The densities of states near the Fermi level shown here for 9 crystals that contain tin were obtained by calculation, with PBE as the method and CP2K as the program. The geometry of each crystal comes from an earlier relaxation with PBEsol. The column for mean atomic mass is determined by the formula alone, not by the calculations. A calculation of this kind does not establish that each crystal can be made, and some of these are known only on paper.

```
crystal    structure  DOS within 0.2 eV of the Fermi level (states/eV per atom)  mean atomic mass (u)
WGeSn           C2/m                                                       0.34                125.06
AuPd5Sn2        Amm2                                                       0.37                120.81
Y2ZnPdSn4     P4/mmm                                                       0.43                103.06
CoAgSn2       Pmn2_1                                                       0.43                101.06
CoSn2         I4/mcm                                                       0.49                 98.78
Cu3Ag3Sn2       Pmm2                                                       0.26                 93.96
WSnO4           Cmmm                                                       0.42                 61.09
Si2GeSnC2       Imm2                                                       0.24                 45.26
BaSc2SnO6     P4/mmm                                                       0.68                 44.19
```

Of all the crystals listed, BaSc2SnO6 has the highest density of states near the Fermi level (0.68 states/eV per atom) and Si2GeSnC2 the lowest (0.24 states/eV per atom). In this set, the density of states near the Fermi level does not follow the mean atomic mass in any recognisable way.